## Calculated distance to the site's neighbours and change in volume per atom for point defects in crystals that contain zinc

In this example, UPET and PET-OMat-S were used to calculate the distance to the site's neighbours and change in volume per atom for 17 point defects in crystals that contain zinc, and the results are collected in the table below.

```
crystal     crystal structure                      defect  mean distance to neighbours (Å)  change in volume (%)
Zn2Al5                   C2/m  Hg-doped, cell of 35 atoms                             2.92                  1.66
MgZnSe2                P4/mmm  Cl-doped, cell of 32 atoms                             2.81                  0.33
Zn2TeSe                   R3m  Cl-doped, cell of 28 atoms                             2.81                  1.75
ZnGa2S4                   I-4  Sb-doped, cell of 35 atoms                             2.68                  3.05
Zn4Te3Se                  R3m  Bi-doped, cell of 32 atoms                             2.67                  0.70
ZnGaAu                  P-62m  Cu-doped, cell of 27 atoms                             2.61                 -1.77
MgZn2Cd3S6               P3m1  Ag-doped, cell of 36 atoms                             2.52                 -0.16
ZnGeP2                  I-42d                      25% Au                             2.41                  1.25
Zn2SeS                   P3m1                     11.1% P                             2.30                 -0.56
ZnS                    P6_3mc                     6.25% P                             2.30                  0.54
ZnSnO3                    R-3  Ge-doped, cell of 40 atoms                             2.28                  1.82
ZnCdO2                    R3m  Ag-doped, cell of 28 atoms                             2.25                 -0.65
MgZnSiO4           I2_12_12_1  In-doped, cell of 28 atoms                             2.20                  3.73
ZnCO3                    R-3c  Ga-doped, cell of 40 atoms                             2.04                 -1.12
MgZnO2                   P3m1   N-doped, cell of 32 atoms                             2.00                  0.58
Ca3ZnCu2O6               P2/m                     16.7% N                             1.76                  9.39
ZnGeH6                    R-3  Cu-doped, cell of 32 atoms                             1.71                 -2.53
```

The largest distance to the site's neighbours belongs to Hg-doped Zn2Al5, at 2.92 Å. At the other end sits Cu-doped ZnGeH6, whose distance to the site's neighbours of 1.71 Å is the smallest in the table. It is worth checking whether distance to the site's neighbours and change in volume per atom are related. For these crystals, no clear link can be seen. Splitting the table into two groups helps. Those that contain oxygen, 6 crystals in all, average 2.09 Å in distance to the site's neighbours, compared with 2.52 Å for the rest.